Density of states near the Fermi level and Fermi velocity calculated for crystals of space group Pmmm

For 16 crystals of space group Pmmm we calculated the density of states near the Fermi level and Fermi velocity with r2SCAN, using VASP 6.6.1. The results are collected in the table below. The geometries were taken from earlier relaxations performed with PBEsol. Unlike the other columns, the mean atomic mass is obtained from the formula rather than from the calculations. The calculations say nothing about the synthesisability of these crystals, some of which have been proposed only on paper.

```
crystal   DOS within 0.2 eV of the Fermi level (states/eV per atom)  mean Fermi velocity (×10⁵ m/s)  mean atomic mass (u)
AlCuAg                                                         0.32                           9.576                  66.1
AlCuIr                                                         0.34                           8.379                  94.2
TaAlCoRu                                                       0.38                           4.098                  92.0
ZrHfSi2                                                        0.39                           4.785                  81.5
HfTaSi2                                                        0.46                           6.350                 103.9
AlCoCu                                                         0.56                           4.849                  49.8
Ta2AlIr                                                        0.58                           4.412                 145.3
AlCoRh                                                         0.59                           4.952                  62.9
Fe2PdPt                                                        0.59                           4.956                 103.3
Mn2AlAu                                                        0.60                           3.853                  83.5
AlFeNiRh                                                       0.61                           3.299                  61.1
CoCu2Pt                                                        0.63                           3.801                  95.3
TiVGe2                                                         0.65                           3.947                  61.0
V2GeSn                                                         0.77                           3.774                  73.3
FeNi2Pt                                                        0.78                           3.418                  92.1
TiTaPtRu                                                       0.91                           4.533                 131.2
```

Crystals with a higher density of states near the Fermi level generally have a lower Fermi velocity. Fe2PdPt and TaAlCoRu depart from this pattern: with 0.59 states/eV per atom against 0.38 states/eV per atom, Fe2PdPt has the higher density of states near the Fermi level, yet its Fermi velocity of 4.956 ×10⁵ m/s is higher than the 4.098 ×10⁵ m/s found for TaAlCoRu. The mean Fermi velocity is 6.651 ×10⁵ m/s for the 4 crystals that contain copper and 4.365 ×10⁵ m/s for those that do not.